### Results for films that contain oxygen: electron affinity and ionisation energy

In this round I calculated electron affinity and ionisation energy for 14 films that contain oxygen using SIESTA 5.4.2 with PBEsol+D3(BJ), and I list the values here.

```
crystal           crystal structure                    film  electron affinity (eV)  ionisation energy (eV)
Mg4ZnO5(001)                   Immm                  22.1 Å                    2.39                     4.3
MgO(110)                  rock salt                  10.5 Å                    2.28                     4.4
MgZnO2(110)                  P4/mmm                  12.7 Å                    2.83                     4.4
ZnO(001)                  rock salt                  10.7 Å                    3.76                     4.8
LaOF(0001)                     R-3m                  13.4 Å                    1.54                     5.6
ZnCdO2(100)                  Pmn2_1                   6.8 Å                    4.73                     5.7
La3Ga3Se2O7(100)                  –  8 Å, Se at the surface                    4.87                     5.8
LaGaO3(100)                       –   8 Å, O at the surface                    3.61                     6.1
La3Ga3S2O7(100)                   –   8 Å, S at the surface                    4.79                     6.4
LuOF(0001)                     R-3m                  12.4 Å                    1.85                     6.5
KClO3(010)                   P2_1/m                  11.2 Å                    2.13                     6.8
In2O3(0001)                    R-3c                   9.6 Å                    5.61                     7.1
CaSO4(110)                    F-43m                   6.0 Å                    2.07                     7.5
Si3GeO8(100)                   Cmmm                   9.1 Å                    4.98                     7.7
```

Si3GeO8(100) comes out with the highest ionisation energy in the table, 7.7 eV, while the lowest ionisation energy, 4.3 eV, belongs to Mg4ZnO5(001). Knowing the ionisation energy of a crystal here tells me little about its electron affinity.